**Crystals of space group P-4m2 and their computed mean nearest-neighbour distance and formation energy**

The table below lists 12 crystals of space group P-4m2 together with their mean nearest-neighbour distance and formation energy, all of which were calculated with HSE06 in VASP.

```json
[
  {"crystal": "Si3SnO8", "mean nearest-neighbour distance (Å)": 1.63, "formation energy (eV/atom)": -2.52},
  {"crystal": "BaLiCuO2", "mean nearest-neighbour distance (Å)": 1.98, "formation energy (eV/atom)": -1.74},
  {"crystal": "SiSn3O8", "mean nearest-neighbour distance (Å)": 1.78, "formation energy (eV/atom)": -1.69},
  {"crystal": "Na4InBH8Cl2O8", "mean nearest-neighbour distance (Å)": 1.38, "formation energy (eV/atom)": -1.54},
  {"crystal": "AlAgS2", "mean nearest-neighbour distance (Å)": 2.35, "formation energy (eV/atom)": -0.86},
  {"crystal": "Zn3CdSe4", "mean nearest-neighbour distance (Å)": 2.50, "formation energy (eV/atom)": -0.83},
  {"crystal": "GaBN2", "mean nearest-neighbour distance (Å)": 1.70, "formation energy (eV/atom)": -0.60},
  {"crystal": "LiIn3P2Te2", "mean nearest-neighbour distance (Å)": 2.63, "formation energy (eV/atom)": -0.53},
  {"crystal": "B2PN", "mean nearest-neighbour distance (Å)": 1.73, "formation energy (eV/atom)": -0.34},
  {"crystal": "HgPbSe2", "mean nearest-neighbour distance (Å)": 2.77, "formation energy (eV/atom)": -0.31},
  {"crystal": "HgPbS2", "mean nearest-neighbour distance (Å)": 2.66, "formation energy (eV/atom)": -0.24},
  {"crystal": "HgPbTe2", "mean nearest-neighbour distance (Å)": 2.94, "formation energy (eV/atom)": -0.22}
]
```

The formation energy ranges from -2.52 eV/atom for Si3SnO8 up to -0.22 eV/atom for HgPbTe2, so these two crystals mark the lowest and the highest formation energy in the table. On the whole, the formation energy and the mean nearest-neighbour distance rise together: where the formation energy is higher, the mean nearest-neighbour distance is mostly larger too, with some exceptions.

A counterexample is provided by GaBN2, whose formation energy of -0.60 eV/atom is higher than the -1.74 eV/atom of BaLiCuO2, while its mean nearest-neighbour distance (1.70 Å) is nevertheless smaller than the 1.98 Å of BaLiCuO2. Grouping the table in two, the 4 crystals that contain oxygen reach a mean formation energy of -1.87 eV/atom, and the other crystals one of -0.49 eV/atom.